Crystals of three elements, effective hole masses

The 9 crystals of three elements in the table are listed with their effective hole masses. These were obtained from calculations with LDA in GPAW 26.7.0. The geometries come from an earlier relaxation with PBE+D3(BJ). The mean atomic mass comes from the formula alone, not from the calculations.

```
crystal  structure  mean atomic mass (u)  hole mass (mₑ)
CaCdF4      P4/nmm                 38.08           1.189
GeSnS4        P2/m                 53.26           0.794
ZrPtS4        P2/m                 69.09           0.534
AsSI          Pnma                 77.96           0.525
BiClO       P4/nmm                 86.81           1.120
Sn3Se5S         R3                 87.01           0.511
HfI2F2        Cmmm                 94.06           0.731
BiBrO       P4/nmm                101.63           1.016
BiIO        P4/nmm                117.29           0.607
```

Highest value of effective hole mass: CaCdF4, 1.189 mₑ. Lowest value: Sn3Se5S, 0.511 mₑ. Sorting by the effective hole mass does not give any clear pattern in the mean atomic mass. The effective hole mass decreases at every step along BiClO 1.120 mₑ, BiBrO 1.016 mₑ, BiIO 0.607 mₑ, where only one element changes down a group. Averaged over the 4 crystals that contain sulfur, the effective hole mass is 0.591 mₑ. Averaged over the others, it is 0.933 mₑ.